## Outward shift of the neighbours, maximum gap near the Fermi level, defect formation energy and maximum shift of a host atom for a set of point defects in crystals that contain germanium

The table below lists 13 point defects in crystals that contain germanium with their outward shift of the neighbours, maximum gap near the Fermi level, defect formation energy and maximum shift of a host atom, all calculated with PBEsol in the unnamed code.

```json
[
  {"crystal": "SiGeO4", "crystal structure": "Cmmm", "defect": "Ge-on-Si antisite, cell of 24 atoms", "mean outward shift of neighbours (Å)": 0.07, "max. gap near the Fermi level (eV)": 2.95, "defect formation energy (eV)": 3.2, "max. shift of a host atom (Å)": 0.08},
  {"crystal": "Si5GeN8", "crystal structure": "I-4", "defect": "Ge-on-Si antisite (site 1 of 2), cell of 56 atoms", "mean outward shift of neighbours (Å)": 0.09, "max. gap near the Fermi level (eV)": 3.56, "defect formation energy (eV)": 2.5, "max. shift of a host atom (Å)": 0.09},
  {"crystal": "GeSn3O8", "crystal structure": "P2/m", "defect": "Sn-on-Ge antisite, cell of 48 atoms", "mean outward shift of neighbours (Å)": 0.12, "max. gap near the Fermi level (eV)": 1.07, "defect formation energy (eV)": -0.3, "max. shift of a host atom (Å)": 0.13},
  {"crystal": "TiPtGe", "crystal structure": "R3m", "defect": "Pt-on-Ge antisite, −0.5% biaxial strain in the (111) plane, cell of 24 atoms", "mean outward shift of neighbours (Å)": 0.10, "max. gap near the Fermi level (eV)": 0.27, "defect formation energy (eV)": 2.4, "max. shift of a host atom (Å)": 0.13},
  {"crystal": "GeSnO4", "crystal structure": "P2/c", "defect": "Sn vacancy, cell of 23 atoms", "mean outward shift of neighbours (Å)": 0.06, "max. gap near the Fermi level (eV)": 1.33, "defect formation energy (eV)": 11.2, "max. shift of a host atom (Å)": 0.22},
  {"crystal": "SiGeSn2O8", "crystal structure": "P2", "defect": "Sn vacancy (site 1 of 2), cell of 47 atoms", "mean outward shift of neighbours (Å)": 0.04, "max. gap near the Fermi level (eV)": 1.90, "defect formation energy (eV)": 11.3, "max. shift of a host atom (Å)": 0.22},
  {"crystal": "CsGeBr3", "crystal structure": "R3m", "defect": "Br vacancy, cell of 34 atoms", "mean outward shift of neighbours (Å)": 0.02, "max. gap near the Fermi level (eV)": 0.48, "defect formation energy (eV)": 2.7, "max. shift of a host atom (Å)": 0.25},
  {"crystal": "Si2Ge3SnN8", "crystal structure": "Pm", "defect": "Sn-on-Ge antisite (site 1 of 3), cell of 42 atoms", "mean outward shift of neighbours (Å)": 0.15, "max. gap near the Fermi level (eV)": 2.17, "defect formation energy (eV)": 0.8, "max. shift of a host atom (Å)": 0.30},
  {"crystal": "Y2SiGeO7", "crystal structure": "Cm", "defect": "Ge-on-Si antisite, cell of 55 atoms", "mean outward shift of neighbours (Å)": 0.10, "max. gap near the Fermi level (eV)": 4.36, "defect formation energy (eV)": 3.5, "max. shift of a host atom (Å)": 0.35},
  {"crystal": "GeO2", "crystal structure": "P3_121", "defect": "O vacancy, cell of 26 atoms", "mean outward shift of neighbours (Å)": -0.28, "max. gap near the Fermi level (eV)": 3.14, "defect formation energy (eV)": 0.7, "max. shift of a host atom (Å)": 0.36},
  {"crystal": "CdAg2GeTe4", "crystal structure": "I-4", "defect": "Ge-on-Cd antisite, cell of 32 atoms", "mean outward shift of neighbours (Å)": 0.00, "max. gap near the Fermi level (eV)": 0.25, "defect formation energy (eV)": 1.4, "max. shift of a host atom (Å)": 0.39},
  {"crystal": "Si3GeO8", "crystal structure": "P1", "defect": "Ge-on-Si antisite (site 2 of 3), cell of 24 atoms", "mean outward shift of neighbours (Å)": 0.09, "max. gap near the Fermi level (eV)": 4.58, "defect formation energy (eV)": 3.7, "max. shift of a host atom (Å)": 0.50},
  {"crystal": "CuGeF6", "crystal structure": "P-1", "defect": "F vacancy (site 2 of 3), cell of 31 atoms", "mean outward shift of neighbours (Å)": 0.14, "max. gap near the Fermi level (eV)": 1.84, "defect formation energy (eV)": 2.8, "max. shift of a host atom (Å)": 0.61}
]
```

The largest outward shift of the neighbours in the table belongs to the Sn-on-Ge antisite in Si2Ge3SnN8 (0.15 Å), and the smallest to the O vacancy in GeO2 (-0.28 Å). For this set of crystals, knowing the defect formation energy tells us little about the outward shift of the neighbours.

The energies below are for neutral defects, with the pure elements as the reference for atoms added or removed.